**Density of states near the Fermi level and net spin moment per atom of crystals of space group R3, as calculated**

For 11 crystals of space group R3 we calculated the density of states near the Fermi level and net spin moment per atom with r2SCAN in VASP, and the table collects the results. We took the structures as relaxed with PBE and did not relax them again.

```
crystal    DOS within 0.2 eV of the Fermi level (states/eV per atom)  net moment per atom (μB)
MnAl3O6                                                         0.43                      0.40
Fe2RuBiO6                                                       0.49                      0.10
TiGa3O6                                                         0.38                      0.10
Fe4Co3                                                          0.87                      2.33
TaMnMoP3                                                        0.47                      0.46
MnSnTe3                                                         0.47                      0.69
ScRuBi2O6                                                       0.40                      0.10
VAl2BiO6                                                        0.45                      0.20
TiIn3O6                                                         0.29                      0.06
Mn3CrGe4                                                        0.44                      1.15
TaV2MoSe6                                                       0.71                      0.50
```

- If you sort by net spin moment per atom, the density of states near the Fermi level tends to climb along with it. It is a tendency, not a strict rule.
- One pair that breaks the pattern is Mn3CrGe4 and Fe2RuBiO6. The net spin moment per atom of Mn3CrGe4 is 1.15 μB and that of Fe2RuBiO6 is 0.10 μB, yet the density of states near the Fermi level of Mn3CrGe4, 0.44 states/eV per atom, is lower than the 0.49 states/eV per atom of Fe2RuBiO6.
- If we split the table, the 6 crystals that contain oxygen average 0.16 μB in net spin moment per atom, and the others average 1.03 μB.
- The net spin moment per atom spans from 0.06 μB for TiIn3O6 up to 2.33 μB for Fe4Co3.